# Table of minimum direct gap and mean nearest-neighbour distance for crystals that contain carbon

The table below lists the calculated minimum direct gap and mean nearest-neighbour distance of 11 crystals that contain carbon, obtained with r2SCAN in GPAW 26.7.0.

```
crystal       structure  minimum direct gap (eV)  mean nearest-neighbour distance (Å)
ScAuC            P6_3mc                      0.5                                 2.32
Y3C2I             P-3m1                      0.6                                 2.61
HfTi2SiC4          P3m1                      1.2                                 1.99
MgSb2C2           P-3m1                      2.1                                 2.26
SrC2             I4/mmm                      2.8                                 1.76
GeC              P6_3mc                      3.5                                 1.98
SiC5               P3m1                      3.6                                 1.59
MgC2             I4/mmm                      3.8                                 1.56
NaSrCO3F          P-6m2                      4.2                                 1.80
Be2C       antifluorite                      4.6                                 1.88
CO2              P6_422                      7.2                                 1.39
```

Mean nearest-neighbour distance and minimum direct gap tend to move in opposite directions here, a larger mean nearest-neighbour distance mostly coming with a smaller minimum direct gap. Be2C runs against this trend. Its mean nearest-neighbour distance is larger than that of SiC5 (1.88 Å against 1.59 Å), yet its minimum direct gap is larger (4.6 eV against 3.6 eV).